Crystals that contain selenium: effective electron mass, density and band gap

For 15 crystals that contain selenium we computed the effective electron mass, density and band gap with vdW-DF-C09 in SIESTA, and the results are collected in the table.

```json
[
  {"crystal": "Al4Se3S (P3m1)", "electron mass (mₑ)": 0.77, "density (g/cm³)": 3.25, "band gap (eV)": 1.18},
  {"crystal": "Al2TeSe (R3m)", "electron mass (mₑ)": 0.40, "density (g/cm³)": 3.86, "band gap (eV)": 1.00},
  {"crystal": "Al4Cu2AsPSe4 (C222)", "electron mass (mₑ)": 0.19, "density (g/cm³)": 4.13, "band gap (eV)": 0.89},
  {"crystal": "Rb2Se3 (Cmc2_1)", "electron mass (mₑ)": 0.53, "density (g/cm³)": 4.21, "band gap (eV)": 0.56},
  {"crystal": "Sc2Se3 (R-3m)", "electron mass (mₑ)": 0.57, "density (g/cm³)": 4.63, "band gap (eV)": 1.11},
  {"crystal": "Cd5SeS4 (R3m)", "electron mass (mₑ)": 0.10, "density (g/cm³)": 4.96, "band gap (eV)": 0.78},
  {"crystal": "BaSe (rock salt)", "electron mass (mₑ)": 0.36, "density (g/cm³)": 5.07, "band gap (eV)": 2.22},
  {"crystal": "SbSeS (C2/m)", "electron mass (mₑ)": 0.24, "density (g/cm³)": 5.25, "band gap (eV)": 0.57},
  {"crystal": "NaBiSe2 (R-3m)", "electron mass (mₑ)": 0.17, "density (g/cm³)": 6.09, "band gap (eV)": 1.20},
  {"crystal": "MoSeS (P-6m2)", "electron mass (mₑ)": 0.65, "density (g/cm³)": 6.10, "band gap (eV)": 0.70},
  {"crystal": "Cs2HgSe (Heusler)", "electron mass (mₑ)": 0.27, "density (g/cm³)": 6.29, "band gap (eV)": 1.84},
  {"crystal": "BiSeCl (Pnma)", "electron mass (mₑ)": 0.33, "density (g/cm³)": 6.65, "band gap (eV)": 1.50},
  {"crystal": "ZrHfSe4 (P-4m2)", "electron mass (mₑ)": 0.44, "density (g/cm³)": 6.89, "band gap (eV)": 0.31},
  {"crystal": "InBiTeSe2 (R3m)", "electron mass (mₑ)": 0.19, "density (g/cm³)": 6.99, "band gap (eV)": 0.31},
  {"crystal": "ZrHfSeO3 (Pmm2)", "electron mass (mₑ)": 0.48, "density (g/cm³)": 7.07, "band gap (eV)": 0.98}
]
```

Sorted from the highest density to the lowest density, the list starts with ZrHfSeO3 at 7.07 g/cm³ and ends with Al4Se3S at 3.25 g/cm³. The effective electron mass does not follow the density in any clear way across these crystals. The mean density is 3.75 g/cm³ among the 3 crystals that contain aluminium and 5.85 g/cm³ among the rest.